### Data for point defects in crystals that contain selenium: gap between filled and empty levels, outward shift of the neighbours and maximum shift of a host atom

I used the unnamed code with r2SCAN+D3(BJ) to calculate the gap between filled and empty levels, outward shift of the neighbours and maximum shift of a host atom of 9 point defects in crystals that contain selenium. The table collects the results.

| crystal | crystal structure | defect | gap between filled and empty levels (eV) | mean outward shift of neighbours (Å) | max. shift of a host atom (Å) |
|---|---|---|---|---|---|
| Bi3SbTe5Se | R3m | Bi vacancy (site 1 of 3), cell of 29 atoms | 0.0 | 0.00 | 0.57 |
| Sb2Se3 | Pnma | Sb vacancy (6-fold site), cell of 39 atoms | 0.0 | -0.06 | 0.41 |
| WMo3Se8 | P-6m2 | W-on-Mo antisite (site 1 of 2), cell of 48 atoms | 1.0 | 0.00 | 0.01 |
| Zr2SeS3 | P3m1 | S vacancy (site 3 of 3), cell of 53 atoms | 0.0 | 0.31 | 0.31 |
| Hf4TiSe10 | P-3m1 | Ti vacancy, cell of 59 atoms | 0.7 | 0.07 | 0.75 |
| MoSeS | Pnma | Se-on-S antisite, cell of 24 atoms | 1.0 | 0.02 | 0.03 |
| WSeS | P-6m2 | S vacancy (site 2 of 2), cell of 47 atoms | 0.4 | -0.04 | 0.04 |
| W2MoSeS5 | – | S-on-W antisite (next to 5 S and 1 Se), sheet, cell of 27 atoms | 0.4 | 0.05 | 0.12 |
| Sn2SeS3 | P-3m1 | Se-on-Sn antisite (next to 4 S and 2 Se), cell of 36 atoms | 1.5 | -0.03 | 0.04 |

Of the crystals listed, the S vacancy in Zr2SeS3 has the largest outward shift of the neighbours (0.31 Å) and the Sb vacancy in Sb2Se3 the smallest outward shift of the neighbours (-0.06 Å). In these data the outward shift of the neighbours shows no clear dependence on the maximum shift of a host atom.